Below are elastic constant C33, volume per atom, elastic constant C44 and Poisson's ratio of 11 crystals of three elements. All values were calculated with r2SCAN+rVV10 in the unnamed code.

| crystal | C33 (GPa) | volume per atom (Å³) | C44 (GPa) | Poisson's ratio |
|---|---|---|---|---|
| W3MoTe8 (P-6m2) | 44 | 25.694 | 19 | 0.1873 |
| Ge2SeS (R-3m) | 115 | 20.591 | 72 | 0.1945 |
| YSc2N3 (P-3m1) | 415 | 12.374 | 150 | 0.1970 |
| PbSb2O6 (R3) | 184 | 14.422 | 50 | 0.2296 |
| GaAlP2 (P-4m2) | 140 | 20.282 | 69 | 0.2521 |
| ZnBe3O4 (I-42m) | 277 | 7.877 | 157 | 0.2642 |
| Be3CoO4 (I-42m) | 270 | 7.897 | 145 | 0.2768 |
| BaSnO2 (P4mm) | 50 | 18.009 | 46 | 0.2880 |
| ScInO3 (R-3) | 249 | 12.117 | 79 | 0.3170 |
| CsAuO (I4/mmm) | 60 | 26.038 | 6 | 0.3321 |
| InCuSe2 (I-42d) | 83 | 24.202 | 33 | 0.3421 |

In this table the Poisson's ratio and the elastic constant C44 show no clear relation.